Crystals of space group P3m1: band gap and lattice parameter c

Below you'll find the band gap and lattice parameter c of 8 crystals of space group P3m1. Everything was calculated in SIESTA 5.4.2 at the BLYP level.

```
crystal,band gap (eV),c (Å)
AlB2PN2,0.586,7.54
MgCdS2,1.833,6.81
Mg2SeS,2.786,6.80
Al2PN,0.000,5.88
MgZrN2,2.206,5.55
ScGaN2,1.956,5.41
MgTiN2,1.501,5.41
Al3NiCu,0.000,4.98
```

As far as this table goes, lattice parameter c and band gap look unrelated. Of the crystals listed, 3 contain aluminium. Their band gap averages 0.195 eV, against 2.056 eV for the remaining ones.

Keep in mind that BLYP tends to give band gaps that are smaller than the measured values.